The table lists the change in volume per atom and maximum gap near the Fermi level of 7 point defects in crystals that contain titanium, calculated with PBEsol in the unnamed code.

```json
[
  {"crystal": "TiO2", "crystal structure": "Pnma", "defect": "Nb-doped, cell of 24 atoms", "change in volume (%)": 2.717, "max. gap near the Fermi level (eV)": 2.78},
  {"crystal": "Ba4Ti2PtO10", "crystal structure": "Cmce", "defect": "K-doped, cell of 34 atoms", "change in volume (%)": 0.458, "max. gap near the Fermi level (eV)": 2.09},
  {"crystal": "SrTiO3", "crystal structure": "I4/mcm", "defect": "25% Bi", "change in volume (%)": 1.108, "max. gap near the Fermi level (eV)": 2.34},
  {"crystal": "SrTi2PbO6", "crystal structure": "Pmm2", "defect": "Nb-doped, cell of 40 atoms", "change in volume (%)": 0.865, "max. gap near the Fermi level (eV)": 2.21},
  {"crystal": "BaTiO3", "crystal structure": "Amm2", "defect": "In-doped, cell of 40 atoms", "change in volume (%)": 2.311, "max. gap near the Fermi level (eV)": 2.48},
  {"crystal": "Ti3PbO8", "crystal structure": "Cmmm", "defect": "Sc-doped, cell of 48 atoms", "change in volume (%)": -0.890, "max. gap near the Fermi level (eV)": 1.03},
  {"crystal": "PbTiO3", "crystal structure": "P4mm", "defect": "Nb-doped, +2% biaxial strain in the (001) plane, cell of 40 atoms", "change in volume (%)": 0.219, "max. gap near the Fermi level (eV)": 1.82}
]
```

Nb-doped TiO2 has the largest change in volume per atom (2.717 %) and Sc-doped Ti3PbO8 the smallest (-0.890 %). Without exception, the crystals appear in the same order whether they are sorted by change in volume per atom or by maximum gap near the Fermi level. For the 3 crystals that contain lead, the mean change in volume per atom is 0.065 %. The rest have a mean of 1.649 %.